Lattice parameter a and Fermi velocity across crystals with the rock-salt structure that contain silicon

The following table collects calculated values of the lattice parameter a and Fermi velocity for 9 crystals with the rock-salt structure that contain silicon. Each value was obtained with PBEsol, as implemented in GPAW.

\begin{tabular}{lrr}
\hline
crystal & a (Å) & mean Fermi velocity (×10⁵ m/s) \\
\hline
SiSb & 5.579 & 14.3 \\
TaSi & 5.110 & 6.5 \\
NiSi & 4.690 & 8.1 \\
HfSi & 5.308 & 4.4 \\
RuSi & 4.843 & 3.7 \\
SiSn & 5.575 & 12.9 \\
PtSi & 5.005 & 9.3 \\
FeSi & 4.668 & 2.6 \\
InSi & 5.543 & 12.5 \\
\hline
\end{tabular}

The Fermi velocity and the lattice parameter a tend to increase together. NiSi and HfSi run against this tendency. NiSi has the higher Fermi velocity (8.1 ×10⁵ m/s against 4.4 ×10⁵ m/s), yet its lattice parameter a is smaller (4.690 Å against 5.308 Å). The lattice parameter a ranges from 4.668 Å for FeSi to 5.579 Å for SiSb.